# Computed gap between filled and empty levels and defect formation energy for carbon interstitials

This table brings together 9 carbon interstitials and reports their gap between filled and empty levels and defect formation energy, which we compute with PBE in Quantum ESPRESSO 7.5.

```
crystal   crystal structure                                                                       defect  gap between filled and empty levels (eV)  defect formation energy (eV)
MnS                   I-4m2      C interstitial, +2% biaxial strain in the (001) plane, cell of 33 atoms                                     0.000                         3.851
Si5SnC6                  Cm                                             C interstitial, cell of 25 atoms                                     0.000                         5.351
Si                      R-3                                             C interstitial, cell of 33 atoms                                     0.000                         2.323
VF2                P4_2/mnm                                             C interstitial, cell of 25 atoms                                     0.017                         2.333
HfSiC2                  R3m  C interstitial, +2.25% biaxial strain in the (0001) plane, cell of 29 atoms                                     0.101                         1.479
ZnSe               wurtzite                                             C interstitial, cell of 37 atoms                                     0.136                         5.166
TiSiC2               P6_3mc                                             C interstitial, cell of 33 atoms                                     0.439                         1.614
LiC                    Immm                                             C interstitial, cell of 33 atoms                                     1.488                         1.860
ZnCdC2O6                R-3                                             C interstitial, cell of 41 atoms                                     2.013                         4.043
```

A mean gap between filled and empty levels of 0.808 eV characterizes the 5 crystals that contain carbon, while the remaining crystals average 0.038 eV. The gap between filled and empty levels varies from crystal to crystal without any evident link to the defect formation energy. The defects are neutral, and their energies refer to atoms exchanged with the pure elements.